Below are 7 crystals of space group P3m1. Their mean nearest-neighbour distance and effective electron mass come from calculations with r2SCAN, run in VASP.

| crystal | mean nearest-neighbour distance (Å) | electron mass (mₑ) |
|---|---|---|
| NaAgF2 | 2.333 | 0.68 |
| MgS | 2.447 | 0.28 |
| YAlBN3 | 1.787 | 0.26 |
| Mg6Te2Se3S | 2.579 | 0.24 |
| Zn5Cd3S8 | 2.386 | 0.21 |
| MgZnCd2S4 | 2.440 | 0.20 |
| Ga3InP4 | 2.390 | 0.19 |

We find no clear trend connecting mean nearest-neighbour distance and effective electron mass for these crystals. The mean nearest-neighbour distance is largest for Mg6Te2Se3S (2.579 Å) and smallest for YAlBN3 (1.787 Å).